# Computed values of density and mean nearest-neighbour distance for crystals that contain hafnium

The table lists the density and mean nearest-neighbour distance of 15 crystals that contain hafnium, calculated with PBE in VASP 6.6.1. The mean atomic mass given in the table derives from the formula alone. Densities obtained with PBE are usually slightly lower than measured, since the calculated volumes are slightly larger. Such results leave open whether every crystal listed can be synthesized. Several are hypothetical structures.

| crystal | structure | mean atomic mass (u) | density (g/cm³) | mean nearest-neighbour distance (Å) |
|---|---|---|---|---|
| Li4ZrHfO6 | C2 | 32.79 | 5.308 | 2.07 |
| Ba2Hf2N3Cl3 | P-4m2 | 78.00 | 6.058 | 2.46 |
| HfTi6N7 | C2/m | 40.27 | 6.727 | 2.11 |
| ZrHf2SnSe8 | P1 | 99.89 | 6.944 | 2.68 |
| Sr2HfRuO6 | P4/mbm | 55.08 | 6.967 | 2.15 |
| ZrHfO4 | I4_1md | 55.62 | 7.168 | 2.10 |
| Zr2HfCN2 | Cmcm | 66.83 | 9.029 | 2.29 |
| Zr2Hf3TiN6 | Cm | 70.82 | 10.194 | 2.22 |
| ZrHfN2 | Cm | 74.43 | 10.386 | 2.26 |
| Hf5Si3 | P6_3/mcm | 122.09 | 10.944 | 2.72 |
| Hf8Al2C3N3 | P-3m1 | 97.50 | 11.435 | 2.36 |
| Hf5Nb2N7 | C2/m | 84.02 | 12.182 | 2.22 |
| Hf2Ag | Cmcm | 154.95 | 12.585 | 3.01 |
| Hf3Ag | Cu3Au type | 160.84 | 12.832 | 3.09 |
| HfPb | CsCl type | 192.84 | 13.513 | 3.13 |

- The table shows a tendency for the mean atomic mass to rise with the mean nearest-neighbour distance.
- Contrary to this tendency, the mean atomic mass of Zr2HfCN2 (66.83 u) is lower than that of Hf5Nb2N7 (84.02 u), even though the mean nearest-neighbour distance of Zr2HfCN2 (2.29 Å) is larger than that of Hf5Nb2N7 (2.22 Å).
- HfPb has the largest mean nearest-neighbour distance in the table, 3.13 Å. The smallest value, 2.07 Å, belongs to Li4ZrHfO6.